**Computed maximum atomic spin moments of crystals that contain oxygen**

We calculated the maximum atomic spin moments of 18 crystals that contain oxygen with PBEsol in CP2K. The table gives the values. Before these calculations, the structures were relaxed with r2SCAN. Unlike the other columns, the mean atomic mass did not come from the calculations. It followed directly from the formula.

```
crystal     structure  max. spin moment of an atom (μB)  mean atomic mass (u)
Li2CuO2          Immm                             0.674                  21.9
Li2Mn3GaO8       R-3m                             2.777                  26.9
TiVO4           I-4m2                             1.073                  27.1
TiFeO3            R-3                             3.726                  30.3
Li3PdRu3O8       R-3m                             0.000                  37.2
LaAl2RuO6         R32                             0.000                  39.0
LaMgTiO4         I4mm                             1.041                  39.3
SrYFe2O5       P4/mmm                             3.424                  40.9
FeSbO2F2         C2/c                             4.157                  41.3
BaSrCo2O6      P4/mmm                             2.065                  43.9
NaLaRu2O6      P4/mmm                             0.000                  46.0
Sr3Zr2RuO9     P4/mmm                             1.483                  46.0
BaYFe2O5       P4/mmm                             3.563                  46.4
LaTiO3           P3m1                             1.046                  47.0
BaCoO3       P6_3/mmc                             0.816                  48.9
Ba2TiRuO6      P4/mmm                             0.000                  52.0
Cr2TlBiO6        Pmm2                             2.211                  61.3
Mn3PtO          P-4m2                             4.064                  75.2
```

The 4 crystals that contain iron had a mean maximum atomic spin moment of 3.718 μB, against 1.232 μB for the remaining crystals. In this table, the maximum atomic spin moment and the mean atomic mass showed no clear relation.